**Computed distance to the site's neighbours and change in volume per atom for a set of point defects in crystals that contain cadmium**

For 6 point defects in crystals that contain cadmium, the distance to the site's neighbours and change in volume per atom listed here were calculated with PBE, using SIESTA.

```
crystal     crystal structure                                                              defect  mean distance to neighbours (Å)  change in volume (%)
ZnCd3Se4                P-43m                                          Ga-doped, cell of 32 atoms                             2.55                   1.5
Zn2Cd2HgS5                R3m                                                              20% Bi                             2.83                   9.6
CdSnO3                   C2/m                                          Zn-doped, cell of 30 atoms                             2.02                  −1.3
Cd6SnSb                P4/mmm                                                            4.17% Pb                             3.31                   1.4
ZnCdW2O8                   P2                                                             6.25% F                             2.30                   1.1
Zn3CdSeS3                P3m1  Mg-doped, +3% biaxial strain in the (0001) plane, cell of 32 atoms                             2.49                   0.5
```

Broadly, the distance to the site's neighbours and the change in volume per atom move in the same direction: the larger the one, the larger the other, with some exceptions. An exception appears with Cd6SnSb with 4.17% Pb and Ga-doped ZnCd3Se4. Although Cd6SnSb with 4.17% Pb has the larger distance to the site's neighbours (3.31 Å against 2.55 Å), its change in volume per atom of 1.4 % is smaller than the 1.5 % of Ga-doped ZnCd3Se4. Across the table, the change in volume per atom is largest for Zn2Cd2HgS5 with 20% Bi (9.6 %) and smallest for Zn-doped CdSnO3 (−1.3 %).